Table below has 12 selenium-doped crystals. Columns: change in volume per atom and substitution energy. All values calculated with MACE-MPA-0 in MACE.

| crystal | crystal structure | defect | change in volume (%) | substitution energy (eV) |
|---|---|---|---|---|
| LiTaO3 | R3c | Se-doped, cell of 40 atoms | 5.729 | 6.2 |
| Si3Bi2O9 | P6_3/m | Se-doped, cell of 28 atoms | 7.203 | 4.8 |
| Cs2LiCl3 | Cmcm | Se-doped, cell of 24 atoms | 2.726 | 3.0 |
| Si3Ge3N8 | R3 | Se-doped, cell of 28 atoms | 6.470 | 2.8 |
| LiBr | I4/mmm | Se-doped, +2% biaxial strain in the (001) plane, cell of 32 atoms | 1.030 | 2.3 |
| CdGeP2 | I-42d | Se-doped, cell of 32 atoms | 1.100 | 1.6 |
| InPd5P | P4/mmm | Se-doped, cell of 28 atoms | 1.635 | 1.4 |
| CaZrS3 | Pnma | Se-doped, cell of 40 atoms | 0.589 | 0.3 |
| GaB5As6 | Cm | Se-doped, cell of 36 atoms | 0.589 | 0.3 |
| In6As5P | P3m1 | Se-doped, cell of 48 atoms | 0.180 | -0.2 |
| Ca2Be4As3P | Cm | Se-doped, cell of 50 atoms | -0.034 | -0.6 |
| AlIn3Sb3N | R3m | Se-doped, +1.2% biaxial strain in the (0001) plane, cell of 32 atoms | 2.714 | -1.4 |

The substitution energy of Se-doped LiTaO3 is the highest here, 6.2 eV. That of Se-doped AlIn3Sb3N is the lowest, -1.4 eV. Change in volume per atom and substitution energy tend to rise together here. There are exceptions.

Not all pairs follow. For Se-doped AlIn3Sb3N, change in volume per atom is 2.714 % and substitution energy is -1.4 eV. For Se-doped CaZrS3, change in volume per atom is 0.589 % and substitution energy is 0.3 eV. So the larger change in volume per atom comes with the lower substitution energy here. Se-doped Cs2LiCl3 and Se-doped AlIn3Sb3N have nearly the same change in volume per atom (2.726 % and 2.714 %). Their substitution energies differ clearly: 3.0 eV and -1.4 eV. Of these crystals, 3 contain lithium. Their substitution energies average 3.8 eV, against 1.0 eV for the others.

The defects are neutral. Their energies are for atoms exchanged with the pure elements.